**Calculated values of maximum zone-centre phonon frequency without LO shift and minimum direct gap across crystals that contain silver**

For 15 crystals that contain silver, the maximum zone-centre phonon frequency without LO shift and minimum direct gap were calculated with PBE using CP2K, and the results are collected in the table below. The calculations do not produce the mean atomic mass, which is determined by the formula of each crystal.

```
crystal             mean atomic mass (u)  max. phonon at Γ, no LO shift (cm⁻¹)  minimum direct gap (eV)
Ag4Br3Cl (Pm-3m)                      88                                   121                    2.578
Cs2AgAsCl6 (Fm-3m)                    66                                   247                    2.288
KAgBr2 (P-3m1)                        77                                   139                    2.205
NbAg3S4 (P-43m)                       68                                   378                    1.961
Li3AgSe2 (R-3m)                       48                                   435                    1.516
AgBiO2 (C2/c)                         87                                   352                    1.454
AgCl (wurtzite)                       72                                   190                    1.250
Ag2SeBr6 (Fm-3m)                      86                                   222                    1.084
AgSbS2 (R3m)                          73                                   304                    0.992
AlAgTe2 (I-42d)                       98                                   303                    0.941
KAgPdBr4 (Pmmm)                       82                                   247                    0.841
LiAg3O2 (R-3m)                        60                                   751                    0.816
BaAg2Se2 (I4/mmm)                    102                                   152                    0.552
CoAgO2 (R-3m)                         50                                   614                    0.473
CuAg3O2 (R-3m)                        70                                   623                    0.147
```

Of the crystals listed, LiAg3O2 has the highest maximum zone-centre phonon frequency without LO shift (751 cm⁻¹) and Ag4Br3Cl the lowest (121 cm⁻¹). As a rule, though not in every case, the maximum zone-centre phonon frequency without LO shift is lower where the mean atomic mass is higher. For AgBiO2 and AgCl the pattern is reversed: AgBiO2 has the higher mean atomic mass (87 u vs 72 u) but the higher maximum zone-centre phonon frequency without LO shift (352 cm⁻¹ vs 190 cm⁻¹). For the 4 entries that contain oxygen, the mean maximum zone-centre phonon frequency without LO shift comes to 585 cm⁻¹. For all other entries it is 249 cm⁻¹.